### Crystals that contain iridium: densities of states near the Fermi level

For 9 crystals that contain iridium, the table gives the densities of states near the Fermi level that Elk yields at the PBEsol level. Before these calculations, we relax the crystal structures with PBE. The mean atomic mass does not come from the calculations but follows from the formula.

```
crystal             DOS within 0.2 eV of the Fermi level (states/eV per atom)  mean atomic mass (u)
IrTe2 (CdI2 type)                                                       0.615                 149.1
Mg3Ir (P6_3/mmc)                                                        0.375                  66.3
IrO2 (rutile)                                                           0.496                  74.7
Al3Ir (P6_3/mmc)                                                        0.293                  68.3
Ni2Pt2IrSi4 (P3m1)                                                      0.437                  90.2
NiIrRu2 (P3m1)                                                          1.040                 113.3
LiIn2Ir (Heusler)                                                       0.378                 107.2
Mn3Ir (P6_3/mmc)                                                        1.099                  89.3
Ni3IrSi4 (R3)                                                           0.286                  60.1
```

- Where the density of states near the Fermi level is higher, the mean atomic mass is usually higher too.
- An exception is IrO2, whose density of states near the Fermi level of 0.496 states/eV per atom is higher than that of LiIn2Ir (0.378 states/eV per atom), while its mean atomic mass, 74.7 u, is lower than that of LiIn2Ir, 107.2 u.
- The density of states near the Fermi level ranges from 0.286 states/eV per atom for Ni3IrSi4 to 1.099 states/eV per atom for Mn3Ir.
- Compare Mg3Ir and LiIn2Ir: the density of states near the Fermi level is almost equal (0.375 states/eV per atom, 0.378 states/eV per atom), whereas the mean atomic mass differs clearly (66.3 u, 107.2 u).